### Table of mean nearest-neighbour distance and lattice parameter c for crystals of space group P31m that contain antimony

We calculate the mean nearest-neighbour distance and lattice parameter c of 12 crystals of space group P31m that contain antimony with r2SCAN in the unnamed plane-wave code, and the table below gives the results. The mean atomic mass does not come from the calculations: it follows from the formula.

```
crystal,mean nearest-neighbour distance (Å),mean atomic mass (u),c (Å)
B6Sb5P,2.13,58.72,5.963
Al3In3SbAs3P2,2.50,69.49,6.858
Al3In3Sb2AsP3,2.53,69.73,6.960
Ga6Sb3AsP2,2.46,76.71,6.798
Ga6Sb3As2P,2.47,80.37,6.836
Al5InSb6,2.68,81.69,7.246
In6SbAs2P3,2.60,87.79,7.060
In6SbAs3P2,2.61,91.45,7.084
Al2Ga3InSb6,2.67,92.38,7.230
In6Sb3AsP2,2.65,99.26,7.292
AlGa3In2Sb6,2.69,99.70,7.311
In6Sb3As2P,2.66,102.92,7.326
```

Crystals with a larger mean nearest-neighbour distance mostly have a larger lattice parameter c as well. Al5InSb6 and In6Sb3As2P go against this tendency. The mean nearest-neighbour distance of Al5InSb6 is larger (2.68 Å against 2.66 Å), yet its lattice parameter c is smaller (7.246 Å against 7.326 Å). A second exception involves Al2Ga3InSb6 and In6Sb3AsP2: Al2Ga3InSb6 has the larger mean nearest-neighbour distance (2.67 Å against 2.65 Å), yet its lattice parameter c is smaller than that of In6Sb3AsP2 (7.230 Å against 7.292 Å). We split the table into the 9 crystals that contain indium and the others. The mean lattice parameter c is 7.152 Å for the first group and 6.532 Å for the second.